### Germanium-doped crystals: calculated change in volume per atom and maximum gap near the Fermi level

The following table summarises calculated change in volume per atom and maximum gap near the Fermi level for 10 germanium-doped crystals, obtained with r2SCAN in the unnamed code.

```
crystal      crystal structure                      defect  change in volume (%)  max. gap near the Fermi level (eV)
MgB4                      Pnma  Ge-doped, cell of 40 atoms                 4.223                               0.286
CaO                  rock salt  Ge-doped, cell of 54 atoms                 3.514                               1.471
Ta2O5                     Cmmm  Ge-doped, cell of 28 atoms                 3.251                               1.811
Al3Ga2As5                  R3m  Ge-doped, cell of 30 atoms                 0.988                               0.864
Y2Si2O7                 P2_1/m  Ge-doped, cell of 44 atoms                 0.870                               5.578
Al2Ga2AsP3                  Cm  Ge-doped, cell of 32 atoms                 0.203                               1.325
AlGaSbAs                  Pmm2  Ge-doped, cell of 32 atoms                 0.083                               0.481
Sn2Pb4Te5Se               P3m1  Ge-doped, cell of 36 atoms                -0.410                               0.835
BeSnAs2                  I-42d  Ge-doped, cell of 32 atoms                -1.353                               0.881
SiC2N4                   Pn-3m  Ge-doped, cell of 56 atoms                -2.947                               3.026
```

Within this set, the maximum gap near the Fermi level of a crystal gives little indication of its change in volume per atom. Averaged over the 3 crystals that contain oxygen, the change in volume per atom is 2.545 %, compared with 0.112 % for the others. The change in volume per atom ranges from -2.947 % for Ge-doped SiC2N4 to 4.223 % for Ge-doped MgB4.